Comparing change in volume per atom and gap between filled and empty levels among molybdenum-doped crystals

We begin with a table of 10 molybdenum-doped crystals. It shows the change in volume per atom and gap between filled and empty levels of each crystal, calculated in VASP with r2SCAN.

```
crystal   crystal structure                      defect  change in volume (%)  gap between filled and empty levels (eV)
Si                     Cmcm  Mo-doped, cell of 36 atoms                 1.157                                     0.479
LiV2O5                 Pnma  Mo-doped, cell of 32 atoms                 0.652                                     0.000
ZnS                  P6_3mc  Mo-doped, cell of 36 atoms                 0.486                                     0.552
WO3                 P-42_1m  Mo-doped, cell of 32 atoms                 0.119                                     1.504
WSi2                 P6_222  Mo-doped, cell of 27 atoms                -0.024                                     0.081
SrWO4                I4_1/a  Mo-doped, cell of 24 atoms                -0.161                                     4.364
LuYTa2O8                 C2  Mo-doped, cell of 24 atoms                -0.162                                     0.717
YNbO4                  P2/c  Mo-doped, cell of 24 atoms                -0.204                                     0.617
K2WO4                  C2/m  Mo-doped, cell of 28 atoms                -0.320                                     4.912
ZrO2               P4_2/nmc  Mo-doped, cell of 24 atoms                -2.011                                     2.142
```

Among these crystals, the change in volume per atom is largest for Mo-doped Si and smallest for Mo-doped ZrO2, with values of 1.157 % and -2.011 % respectively. When we compare gap between filled and empty levels and change in volume per atom, we find that they tend to move in opposite directions: a larger gap between filled and empty levels mostly goes with a smaller change in volume per atom. Not every crystal fits this picture. For Mo-doped ZnS the gap between filled and empty levels is 0.552 eV, which is larger than the 0.081 eV of Mo-doped WSi2, but for Mo-doped WSi2 the change in volume per atom is -0.024 %, and that of Mo-doped ZnS, 0.486 %, is larger. If we separate the 7 crystals that contain oxygen from the rest, we find an average change in volume per atom of -0.298 % for this group and 0.540 % for the remaining crystals.